The table below gives the bulk moduli of 8 crystals of three elements, as calculated with r2SCAN+SOC in the unnamed code. No calculation was needed for the mean atomic mass, since it follows from the formula.

```
crystal,mean atomic mass (u),bulk modulus (GPa)
CsPbBr3,116,21
CsCaF3,46,55
BaZrO3,55,163
CsHgBr3,115,28
LaAlO3,43,212
CsHgCl3,88,34
CsCdF3,60,65
TlCdF3,75,70
```

- Where the mean atomic mass is higher, the bulk modulus is mostly lower.
- Against this tendency, TlCdF3 has a higher mean atomic mass than CsCaF3 (75 u against 46 u) and still a higher bulk modulus (70 GPa against 55 GPa).
- The highest bulk modulus in the table is found for LaAlO3 (212 GPa), and the lowest for CsPbBr3 (21 GPa).
- A mean bulk modulus of 41 GPa is found for the 5 crystals that contain caesium, compared with 148 GPa for the rest.